Each of the 13 point defects in crystals that contain silicon in the table was calculated with PBEsol in Quantum ESPRESSO, and the columns give the resulting defect formation energy and outward shift of the neighbours.

```json
[
  {"crystal": "Al2SiO5", "crystal structure": "P-1", "defect": "O vacancy (site 5 of 10), cell of 31 atoms", "defect formation energy (eV)": 6.90, "mean outward shift of neighbours (Å)": 0.0},
  {"crystal": "BaPtSi3", "crystal structure": "I4mm", "defect": "Pt vacancy, cell of 24 atoms", "defect formation energy (eV)": 3.42, "mean outward shift of neighbours (Å)": 0.1},
  {"crystal": "SiGe6Sn5", "crystal structure": "P3m1", "defect": "Sn vacancy (site 1 of 5), cell of 35 atoms", "defect formation energy (eV)": 2.20, "mean outward shift of neighbours (Å)": -0.6},
  {"crystal": "FeSi", "crystal structure": "P2_13", "defect": "Fe vacancy, cell of 31 atoms", "defect formation energy (eV)": 0.17, "mean outward shift of neighbours (Å)": 0.0},
  {"crystal": "BaTiSi3O9", "crystal structure": "P-6c2", "defect": "Ti-on-Si antisite, cell of 28 atoms", "defect formation energy (eV)": -0.05, "mean outward shift of neighbours (Å)": 0.2},
  {"crystal": "Si3Ge4", "crystal structure": "R3m", "defect": "Si vacancy (site 5 of 6), cell of 41 atoms", "defect formation energy (eV)": 2.49, "mean outward shift of neighbours (Å)": -0.5},
  {"crystal": "SiO2", "crystal structure": "P6_322", "defect": "O vacancy (site 1 of 2), cell of 35 atoms", "defect formation energy (eV)": 0.86, "mean outward shift of neighbours (Å)": -0.3},
  {"crystal": "Si3N4", "crystal structure": "P31c", "defect": "N vacancy (site 1 of 4), cell of 27 atoms", "defect formation energy (eV)": 5.66, "mean outward shift of neighbours (Å)": -0.1},
  {"crystal": "Ru2Si", "crystal structure": "Pnma", "defect": "Ru-on-Si antisite, cell of 24 atoms", "defect formation energy (eV)": 0.69, "mean outward shift of neighbours (Å)": 0.0},
  {"crystal": "Si5PbC6", "crystal structure": "P3m1", "defect": "Si-on-C antisite (site 2 of 6), cell of 36 atoms", "defect formation energy (eV)": 2.78, "mean outward shift of neighbours (Å)": 0.3},
  {"crystal": "Si3Ge2C", "crystal structure": "I-4m2", "defect": "Si-on-Ge antisite, cell of 30 atoms", "defect formation energy (eV)": -0.42, "mean outward shift of neighbours (Å)": -0.1},
  {"crystal": "SiGeO4", "crystal structure": "Pc", "defect": "Si vacancy, cell of 23 atoms", "defect formation energy (eV)": 15.01, "mean outward shift of neighbours (Å)": -0.3},
  {"crystal": "TiSiGeC", "crystal structure": "P3m1", "defect": "C vacancy, cell of 35 atoms", "defect formation energy (eV)": 0.46, "mean outward shift of neighbours (Å)": 0.0}
]
```

- Across the table, knowing the outward shift of the neighbours of a crystal says little about its defect formation energy.
- Of all entries, the Si-on-C antisite in Si5PbC6 has the largest outward shift of the neighbours, 0.3 Å, and the Sn vacancy in SiGe6Sn5 the smallest, −0.6 Å.
- Averaged over the 5 crystals that contain germanium, the outward shift of the neighbours is −0.3 Å, compared with 0.0 Å for the rest.

Defect energies are for neutral defects, with atoms exchanged with the pure elements.